## Crystals of space group Cm that contain antimony and their formation energy and density

The table lists the formation energy and density of 12 crystals of space group Cm that contain antimony. All values were calculated with PBE in VASP.

\begin{tabular}{lrr}
\hline
crystal & formation energy (eV/atom) & density (g/cm³) \\
\hline
K6BiSbS8 & -0.8248 & 2.748 \\
K8Ag2Au2BiSb3 & -0.4494 & 4.383 \\
Al2Ga2SbAs3 & -0.3384 & 4.457 \\
Al2Ga3Sb2As2P & -0.2906 & 4.487 \\
Ga6In2SbAsP6 & -0.2879 & 4.527 \\
Al2InSb2As & -0.2128 & 4.542 \\
Al2Ga3InSb6 & -0.1456 & 4.925 \\
AlGa6Sb7 & -0.1611 & 5.115 \\
Ga4InSb2As3 & -0.2363 & 5.235 \\
AlGa5SbN5 & -0.2702 & 5.418 \\
GaIn2BiSb2 & -0.0753 & 5.877 \\
BiSb3Te5Se & -0.1693 & 6.310 \\
\hline
\end{tabular}

In most cases a higher density goes with a higher formation energy. This is a tendency, not a law. Compare AlGa5SbN5 and Al2Ga3InSb6. The density of AlGa5SbN5 is higher: 5.418 g/cm³ against 4.925 g/cm³. But its formation energy is lower: -0.2702 eV/atom against -0.1456 eV/atom. The density is highest for BiSb3Te5Se, 6.310 g/cm³, and lowest for K6BiSbS8, 2.748 g/cm³. Whether each crystal can be made remains open. Some appear only on paper.